Computed electron affinity, surface energy and minimum direct gap of selected films with (001) faces

This table reports calculated electron affinity, surface energy and minimum direct gap for 8 films with (001) faces. The calculations used PBE in VASP 6.6.1.

| crystal | crystal structure | film | electron affinity (eV) | surface energy (J/m²) | minimum direct gap (eV) |
|---|---|---|---|---|---|
| LiAlO2(001) | P4_12_12 | 9.4 Å | 2.5 | 1.6 | 3.776 |
| Al2O3(001) | C2/m | 16.5 Å | 3.8 | 1.4 | 2.770 |
| GeSnO4(001) | P2_1/c | 7.5 Å | 6.6 | 1.2 | 0.860 |
| LaScO3(001) | Pnma | 8.6 Å | 1.9 | 1.1 | 3.527 |
| MgC2(001) | I4/mmm | 5.6 Å | 3.6 | 1.0 | 3.357 |
| CaZnF4(001) | I4_1/a | 11.2 Å | 3.4 | 0.4 | 4.948 |
| RbF(001) | rock salt | 14.4 Å | 0.8 | 0.1 | 4.866 |
| LiCl(001) | rock salt | 10.3 Å | 1.3 | 0.1 | 5.910 |

Separating the 4 crystals that contain oxygen from the others gives mean surface energy values of 1.3 J/m² and 0.4 J/m², respectively. A larger minimum direct gap generally goes with a lower surface energy in this set. LiAlO2(001) and GeSnO4(001) run counter to this trend. The minimum direct gap is 3.776 eV for LiAlO2(001) and 0.860 eV for GeSnO4(001), whereas the surface energy is 1.6 J/m² and 1.2 J/m², so that the surface energy of LiAlO2(001) is higher despite its larger minimum direct gap.